Here we collect distance to the site's neighbours, substitution energy and density of states near the Fermi level of 7 point defects in crystals that contain carbon, each value calculated with PBE using CP2K.

| crystal | crystal structure | defect | mean distance to neighbours (Å) | substitution energy (eV) | DOS within 0.4 eV of the Fermi level (states/eV per atom) |
|---|---|---|---|---|---|
| HfTa2C3 | I4/mmm | P-doped, cell of 30 atoms | 2.4121 | 2.0 | 0.30 |
| Zr2SeC | R-3m | Pb-doped, cell of 28 atoms | 2.5597 | 4.7 | 0.30 |
| YCI | – | Lu-doped, sheet, cell of 24 atoms | 2.5269 | 0.3 | 0.26 |
| YB2C2 | P4/mbm | Sr-doped, cell of 40 atoms | 2.7846 | 1.1 | 0.16 |
| Si4Ge3C | Amm2 | P-doped, cell of 32 atoms | 2.5070 | -2.7 | 0.13 |
| Ge7C | P-43m | As-doped, cell of 32 atoms | 2.6020 | -2.5 | 0.12 |
| SiGe4C5 | Cm | Al-doped, cell of 30 atoms | 2.0066 | -0.4 | 0.07 |

The distance to the site's neighbours spans from 2.0066 Å for Al-doped SiGe4C5 to 2.7846 Å for Sr-doped YB2C2. The substitution energy and the distance to the site's neighbours vary here without any clear connection. We treat the defects as neutral and take their energies for atoms exchanged with the pure elements.